## A computational survey of distance to the site's neighbours, change in volume per atom and gap between filled and empty levels in point defects in crystals that contain oxygen

This table lists 9 point defects in crystals that contain oxygen together with their distance to the site's neighbours, change in volume per atom and gap between filled and empty levels, each computed with r2SCAN as implemented in VASP 6.6.1.

| crystal | crystal structure | defect | mean distance to neighbours (Å) | change in volume (%) | gap between filled and empty levels (eV) |
|---|---|---|---|---|---|
| CdGeO3 | R-3c | Si-doped, cell of 40 atoms | 1.8313 | -1.4 | 1.930 |
| PtO | P4_2/mmc | Cu-doped, cell of 32 atoms | 2.0339 | -0.9 | 0.000 |
| SnSiO4 | Cmmm | 25% N | 2.0627 | 3.6 | 1.875 |
| TiGeO4 | Cmmm | 25% N | 1.9854 | 4.2 | 1.188 |
| Ti2SnPbO6 | P4mm | 8.33% F | 1.9912 | -1.7 | 0.000 |
| GeO2 | rutile | F-doped, cell of 24 atoms | 2.0737 | 3.9 | 0.000 |
| Ta3NbO10 | Cm | 10% N | 1.9496 | 1.2 | 1.596 |
| TiSi2GeO8 | Immm | N-doped, cell of 36 atoms | 1.8873 | 0.7 | 1.749 |
| Ti3GeO8 | P2/m | 6.25% H | 2.0692 | 0.6 | 0.000 |

The distance to the site's neighbours of TiGeO4 with 25% N (1.9854 Å) is very close to that of Ti2SnPbO6 with 8.33% F (1.9912 Å), whereas their gaps between filled and empty levels are distinctly different, at 1.188 eV and 0.000 eV respectively. The distance to the site's neighbours and the gap between filled and empty levels broadly move in opposite directions: where the former is larger, the latter is usually smaller. Comparing SnSiO4 with 25% N with TiGeO4 with 25% N illustrates a departure from the trend. With a distance to the site's neighbours of 2.0627 Å against 1.9854 Å, SnSiO4 with 25% N might be expected to follow the pattern, yet its gap between filled and empty levels of 1.875 eV is larger than the 1.188 eV found for TiGeO4 with 25% N.